# A computational survey of mean nearest-neighbour distance, density and formation energy in crystals that contain lead

We report the mean nearest-neighbour distance, density and formation energy of 11 crystals that contain lead, calculated at the SevenNet-l3i5 level with SevenNet 0.13.0. The mean atomic mass is not a calculated quantity but follows directly from the chemical formula.

| crystal | mean nearest-neighbour distance (Å) | density (g/cm³) | formation energy (eV/atom) | mean atomic mass (u) |
|---|---|---|---|---|
| TiAl2PbO6 (P4/mmm) | 1.9765 | 6.652 | -2.176 | 40.50 |
| ZrTiPb2O6 (P4mm) | 2.0500 | 7.500 | -2.375 | 64.95 |
| PbSbAsO6 (P-31c) | 1.9777 | 6.468 | -1.343 | 55.54 |
| BaPbSO5 (Cm) | 1.8165 | 5.317 | -1.902 | 57.07 |
| Sr2HfPbO6 (P4/m) | 2.2019 | 7.461 | -2.534 | 65.69 |
| SiPbC2 (P6_3mc) | 1.9928 | 7.668 | 0.842 | 64.83 |
| SnPbF4 (R-3m) | 2.5361 | 6.436 | -2.346 | 66.98 |
| Pt3Pb (Cu3Au type) | 2.9236 | 18.617 | -0.102 | 198.11 |
| Sc2SnPbO6 (P4/mmm) | 2.2159 | 5.797 | -1.240 | 51.18 |
| TiNbPb2O6 (R3m) | 2.1172 | 8.139 | -2.117 | 65.12 |
| Sn4PbS5 (I4/mmm) | 2.8889 | 5.514 | -0.434 | 84.23 |

In broad terms, the mean atomic mass tends to be higher where the mean nearest-neighbour distance is larger. Sc2SnPbO6 and ZrTiPb2O6 run counter to this tendency. The mean nearest-neighbour distance of Sc2SnPbO6 (2.2159 Å) exceeds that of ZrTiPb2O6 (2.0500 Å), whereas the mean atomic mass of Sc2SnPbO6 (51.18 u) is lower than that of ZrTiPb2O6 (64.95 u).